The table lists the densities of states near the Fermi level of 11 crystals of space group P4/mbm, calculated with r2SCAN+rVV10 in VASP 6.6.1. The crystal structures were relaxed beforehand with a different method, r2SCAN. The mean atomic mass is given for reference. It comes from the formula, not from the calculations.

| crystal | DOS within 0.2 eV of the Fermi level (states/eV per atom) | mean atomic mass (u) |
|---|---|---|
| LiSc2Ga2 | 0.685 | 47.26 |
| La2InNi2 | 0.663 | 102.01 |
| CsAsTe2 | 0.654 | 115.76 |
| KAsTe2 | 0.634 | 92.30 |
| FeRe2B2 | 0.632 | 89.98 |
| MgSc2Ga2 | 0.626 | 50.73 |
| Hf3Si2 | 0.624 | 118.33 |
| CoRe2B2 | 0.604 | 90.59 |
| RuRe2B2 | 0.557 | 99.02 |
| OsRe2B2 | 0.522 | 116.85 |
| Sc2AlSi2 | 0.301 | 34.61 |

The mean atomic mass does not follow the density of states near the Fermi level in any clear way here. The density of states near the Fermi level is highest for LiSc2Ga2, at 0.685 states/eV per atom, and lowest for Sc2AlSi2, at 0.301 states/eV per atom.